## A table of formation energy and degree of spin polarisation near the Fermi level for crystals of space group Fm-3m

We report the formation energy and degree of spin polarisation near the Fermi level of 6 crystals of space group Fm-3m, calculated at the HSE06 level with the unnamed plane-wave code.

| crystal | formation energy (eV/atom) | degree of spin polarisation (%) |
|---|---|---|
| KBaTi2O6 | -2.7067 | 100.00 |
| Fe7Ru | 0.0396 | 70.95 |
| Fe7Co | 0.0414 | 63.50 |
| Fe7Ni | 0.0317 | 58.97 |
| Fe7Cu | 0.0605 | 55.03 |
| MnFe7 | 0.0750 | 48.71 |

Where the formation energy is higher, the degree of spin polarisation near the Fermi level is usually lower. This does not hold for Fe7Ru and Fe7Ni: Fe7Ru has the higher formation energy (0.0396 eV/atom against 0.0317 eV/atom), but its degree of spin polarisation near the Fermi level is higher (70.95 % against 58.97 %). With 0.0750 eV/atom, the formation energy of MnFe7 is the highest in the set. At the other end, KBaTi2O6 has -2.7067 eV/atom.